Young's modulus, mean nearest-neighbour distance and Debye temperature of crystals of three elements

We now look at 6 crystals of three elements. Their Young's modulus, mean nearest-neighbour distance and Debye temperature, as given below, come from r2SCAN+D4 calculations carried out in the unnamed code.

```
crystal           Young's modulus (GPa)  mean nearest-neighbour distance (Å)  elastic Debye temperature (K)
CuAgBr2 (P-4m2)                    7.10                                 2.50                           77.4
Rb4Br3Cl (Im-3m)                  27.70                                 3.52                          174.6
K4Br3Cl (Im-3m)                   28.44                                 3.39                          206.5
CaMg2Bi2 (P-3m1)                  65.66                                 2.99                          231.5
GaIn3As4 (P-43m)                  82.91                                 2.53                          268.1
ZnCdO2 (P3m1)                     66.75                                 2.01                          272.5
```

Crystals with a higher Debye temperature mostly have a higher Young's modulus as well, although this is a tendency rather than a strict rule. Compare ZnCdO2 with GaIn3As4. Although the Debye temperature of ZnCdO2 (272.5 K) is higher than that of GaIn3As4 (268.1 K), the Young's modulus of ZnCdO2 (66.75 GPa) is lower than that of GaIn3As4 (82.91 GPa). For the Young's modulus, the two extremes are GaIn3As4, at 82.91 GPa, and CuAgBr2, at 7.10 GPa.